We calculated the volume per atom and net spin moment per atom outside the frozen 4f shells of 6 crystals of space group I4/mmm that contain tin with PBE in VASP 6.6.1. The table reports the results.

<table>
<tr><th>crystal</th><th>volume per atom (Å³)</th><th>net moment per atom, without frozen 4f (μB)</th></tr>
<tr><td>Tm4Mn4Sn7</td><td>21.65</td><td>0.746</td></tr>
<tr><td>Tm2Co5Sn9</td><td>19.52</td><td>0.266</td></tr>
<tr><td>Er12Mn2Sn3</td><td>26.62</td><td>0.001</td></tr>
<tr><td>TmCo4Sn8</td><td>19.77</td><td>0.131</td></tr>
<tr><td>Dy2Tm2Ni4Sn7</td><td>20.55</td><td>0.000</td></tr>
<tr><td>ErFeNiSn3</td><td>21.29</td><td>0.253</td></tr>
</table>

Within this set, knowing the net spin moment per atom outside the frozen 4f shells of a crystal says little about its volume per atom. Of all crystals in the table, Er12Mn2Sn3 has the largest volume per atom, at 26.62 Å³. The smallest volume per atom belongs to Tm2Co5Sn9, at 19.52 Å³.